For this report I calculated the Fermi velocity and density of states near the Fermi level of 20 crystals of two elements with r2SCAN+rVV10, using VASP 6.6.1, and the results are collected in the table. The atomic positions and cell shapes come from a relaxation that I had done before with PBEsol. I added the mean atomic mass for comparison. It is taken from the formula and is not an output of the calculations.

| crystal | mean Fermi velocity (×10⁵ m/s) | mean atomic mass (u) | DOS within 0.2 eV of the Fermi level (states/eV per atom) |
|---|---|---|---|
| ZnCu (CsCl type) | 14.061 | 64.46 | 0.24 |
| CuIr (Cmmm) | 4.352 | 127.88 | 0.95 |
| CuRu (Cmmm) | 3.780 | 82.31 | 1.23 |
| PtMo (Pmma) | 4.099 | 145.52 | 0.64 |
| AgW3 (Cmmm) | 5.563 | 164.85 | 0.57 |
| TiAl3 (I4/mmm) | 5.043 | 32.20 | 0.40 |
| GaCu (CsCl type) | 10.736 | 66.63 | 0.33 |
| PdSi (Pmmn) | 7.694 | 67.25 | 0.23 |
| NbSi2 (P6/mmm) | 7.910 | 49.69 | 0.49 |
| FeCo3 (Cu3Au type) | 5.194 | 58.16 | 0.57 |
| AlCo (CsCl type) | 3.282 | 42.96 | 0.36 |
| AgPt3 (Cu3Au type) | 4.478 | 173.28 | 0.86 |
| AlNi3 (Cu3Au type) | 3.196 | 50.77 | 0.57 |
| VPd2 (Immm) | 4.267 | 87.93 | 0.78 |
| NiBi (NiAs type) | 6.412 | 133.84 | 0.61 |
| Al3Pt (Cmmm) | 7.856 | 69.01 | 0.30 |
| Fe3Pt (Cu3Au type) | 3.099 | 90.65 | 0.97 |
| GaPt3 (Cu3Au type) | 3.689 | 163.74 | 0.61 |
| AgPt (WC type) | 9.185 | 151.48 | 0.36 |
| CoAg (WC type) | 5.698 | 83.40 | 0.49 |

Crystals with a higher density of states near the Fermi level mostly have a lower Fermi velocity, though this is a tendency and not a strict rule. I noticed at least one case that does not fit. With 0.61 states/eV per atom, the density of states near the Fermi level of NiBi is higher than the 0.36 states/eV per atom of AlCo, but the Fermi velocity of NiBi is higher, at 6.412 ×10⁵ m/s against 3.282 ×10⁵ m/s. The comparison of CuIr with AlNi3 breaks the tendency too: CuIr has a higher density of states near the Fermi level, 0.95 states/eV per atom rather than 0.57 states/eV per atom, but a Fermi velocity that is higher, 4.352 ×10⁵ m/s rather than 3.196 ×10⁵ m/s. Averaged over the 4 crystals that contain copper, the Fermi velocity is 8.232 ×10⁵ m/s. For the remaining crystals the average is 5.417 ×10⁵ m/s. The Fermi velocity ranges from 3.099 ×10⁵ m/s for Fe3Pt to 14.061 ×10⁵ m/s for ZnCu.